# Computed minimum direct gap and effective hole mass for a set of crystals of three elements

Listed here are 8 crystals of three elements together with their minimum direct gap and effective hole mass, as calculated in VASP 6.6.1 at the r2SCAN level. No calculation is needed for the mean atomic mass, which is determined by the formula.

```
crystal     structure  minimum direct gap (eV)  hole mass (mₑ)  mean atomic mass (u)
ZrSi7C8          P3m1                    0.895            0.34                    24
Al2SbAs         P-4m2                    1.052            0.22                    63
YNiSb    half-Heusler                    1.308            0.22                    90
CsFeS2           Immm                    1.588            1.32                    63
Sc2AlN3          Immm                    2.039            0.41                    26
La2Se2S         P-3m1                    2.165            0.43                    94
In2SnF6         Fm-3m                    3.510            2.01                    51
Al4N3F3            C2                    3.994            2.02                    21
```

Crystals with a larger minimum direct gap generally have a larger effective hole mass as well, though not without exception. The tendency does not hold for YNiSb and ZrSi7C8. Although YNiSb has a larger minimum direct gap (1.308 eV, against 0.895 eV for ZrSi7C8), its effective hole mass of 0.22 mₑ is smaller than the 0.34 mₑ of ZrSi7C8. Of the crystals listed, Al4N3F3 has the largest minimum direct gap (3.994 eV) and ZrSi7C8 the smallest (0.895 eV).